A table of crystals of two elements and their density of states near the Fermi level and Fermi velocity

For a first look at crystals of two elements, the table shows the density of states near the Fermi level and Fermi velocity of 16 of them, as calculated with SCAN in VASP. A different method, PBEsol, was used earlier to relax the crystal structures. The mean atomic mass is worked out from the formula, not from the calculations.

```json
[
  {"crystal": "InPb2", "structure": "I4/mmm", "mean atomic mass (u)": 176, "DOS within 0.2 eV of the Fermi level (states/eV per atom)": 0.5, "mean Fermi velocity (×10⁵ m/s)": 12.444},
  {"crystal": "PtSi", "structure": "NiAs type", "mean atomic mass (u)": 112, "DOS within 0.2 eV of the Fermi level (states/eV per atom)": 0.3, "mean Fermi velocity (×10⁵ m/s)": 9.752},
  {"crystal": "Co3Ir", "structure": "Cu3Au type", "mean atomic mass (u)": 92, "DOS within 0.2 eV of the Fermi level (states/eV per atom)": 0.8, "mean Fermi velocity (×10⁵ m/s)": 4.300},
  {"crystal": "ZrAg", "structure": "P4/nmm", "mean atomic mass (u)": 100, "DOS within 0.2 eV of the Fermi level (states/eV per atom)": 0.5, "mean Fermi velocity (×10⁵ m/s)": 5.236},
  {"crystal": "Au3Pd", "structure": "Cu3Au type", "mean atomic mass (u)": 174, "DOS within 0.2 eV of the Fermi level (states/eV per atom)": 0.3, "mean Fermi velocity (×10⁵ m/s)": 9.088},
  {"crystal": "CuPt", "structure": "R-3m", "mean atomic mass (u)": 129, "DOS within 0.2 eV of the Fermi level (states/eV per atom)": 0.4, "mean Fermi velocity (×10⁵ m/s)": 7.873},
  {"crystal": "IrMo", "structure": "P-3m1", "mean atomic mass (u)": 144, "DOS within 0.2 eV of the Fermi level (states/eV per atom)": 0.7, "mean Fermi velocity (×10⁵ m/s)": 5.083},
  {"crystal": "TiTa", "structure": "R-3m", "mean atomic mass (u)": 114, "DOS within 0.2 eV of the Fermi level (states/eV per atom)": 1.4, "mean Fermi velocity (×10⁵ m/s)": 4.374},
  {"crystal": "PdPt3", "structure": "P4/mmm", "mean atomic mass (u)": 173, "DOS within 0.2 eV of the Fermi level (states/eV per atom)": 1.6, "mean Fermi velocity (×10⁵ m/s)": 3.537},
  {"crystal": "PdTe2", "structure": "CdI2 type", "mean atomic mass (u)": 121, "DOS within 0.2 eV of the Fermi level (states/eV per atom)": 0.4, "mean Fermi velocity (×10⁵ m/s)": 7.424},
  {"crystal": "NbN", "structure": "NiAs type", "mean atomic mass (u)": 53, "DOS within 0.2 eV of the Fermi level (states/eV per atom)": 0.2, "mean Fermi velocity (×10⁵ m/s)": 4.850},
  {"crystal": "Hf2W", "structure": "Fmmm", "mean atomic mass (u)": 180, "DOS within 0.2 eV of the Fermi level (states/eV per atom)": 1.3, "mean Fermi velocity (×10⁵ m/s)": 3.644},
  {"crystal": "VMo3", "structure": "Cmmm", "mean atomic mass (u)": 85, "DOS within 0.2 eV of the Fermi level (states/eV per atom)": 0.5, "mean Fermi velocity (×10⁵ m/s)": 6.387},
  {"crystal": "Nb2W", "structure": "Fmmm", "mean atomic mass (u)": 123, "DOS within 0.2 eV of the Fermi level (states/eV per atom)": 0.9, "mean Fermi velocity (×10⁵ m/s)": 5.935},
  {"crystal": "AlPt3", "structure": "Cu3Au type", "mean atomic mass (u)": 153, "DOS within 0.2 eV of the Fermi level (states/eV per atom)": 0.5, "mean Fermi velocity (×10⁵ m/s)": 4.048},
  {"crystal": "PtSi", "structure": "wurtzite", "mean atomic mass (u)": 112, "DOS within 0.2 eV of the Fermi level (states/eV per atom)": 0.3, "mean Fermi velocity (×10⁵ m/s)": 10.089}
]
```

The density of states near the Fermi level and the Fermi velocity tend to move in opposite directions: where the density of states near the Fermi level is higher, the Fermi velocity is mostly lower. Here is one case that does not fit: the density of states near the Fermi level is 0.5 states/eV per atom for InPb2 and 0.2 states/eV per atom for NbN, while the Fermi velocity is 12.444 ×10⁵ m/s for InPb2 and 4.850 ×10⁵ m/s for NbN, so InPb2 has the higher Fermi velocity of the two.